Calculated distance to the site's neighbours and change in volume per atom of point defects in crystals that contain gallium

This report covers 10 point defects in crystals that contain gallium. Their distance to the site's neighbours and change in volume per atom were obtained from PBEsol calculations carried out in GPAW and are given in the following table.

```
crystal      crystal structure                                                                defect  mean distance to neighbours (Å)  change in volume (%)
LiGaSeS                 Pmn2_1                                                              12.5% As                            2.477                -0.065
AlGa3As3P                   Cm                                                              8.33% Ge                            2.483                 0.921
GaAlAs2                   P3m1  Ge-doped, −0.8% biaxial strain in the (0001) plane, cell of 36 atoms                            2.493                 0.309
GaInAs2                     Cm                                                              12.5% Ge                            2.511                 0.915
GaInSbAs                  Pmm2                       25% Cd, −1.5% biaxial strain in the (001) plane                            2.669                 0.456
LiGa2Ir                Heusler                                            Sn-doped, cell of 32 atoms                            2.688                 1.741
Ga3Ru                 P4_2/mnm                                                              8.33% Pb                            2.693                 2.748
Ga3SbAs2                  P3m1                                            Te-doped, cell of 36 atoms                            2.700                 0.793
Ga4B2Sb3As3               P3m1                                                                25% Sn                            2.891                 3.089
Ti5Ga4                P6_3/mcm                                                                10% Hf                            2.940                 1.982
```

Of the crystals in the table, Ga4B2Sb3As3 with 25% Sn has the largest change in volume per atom, at 3.089 %, and LiGaSeS with 12.5% As the smallest, at -0.065 %. Where the distance to the site's neighbours is larger, the change in volume per atom is usually larger too. This does not hold for GaInSbAs with 25% Cd and AlGa3As3P with 8.33% Ge. The distance to the site's neighbours is 2.669 Å for GaInSbAs with 25% Cd and 2.483 Å for AlGa3As3P with 8.33% Ge, while the change in volume per atom is 0.456 % and 0.921 %, so the change in volume per atom of GaInSbAs with 25% Cd is smaller. An almost identical distance to the site's neighbours, 2.693 Å for Ga3Ru with 8.33% Pb and 2.700 Å for Te-doped Ga3SbAs2, does not lead to a similar change in volume per atom. The values are 2.748 % and 0.793 %.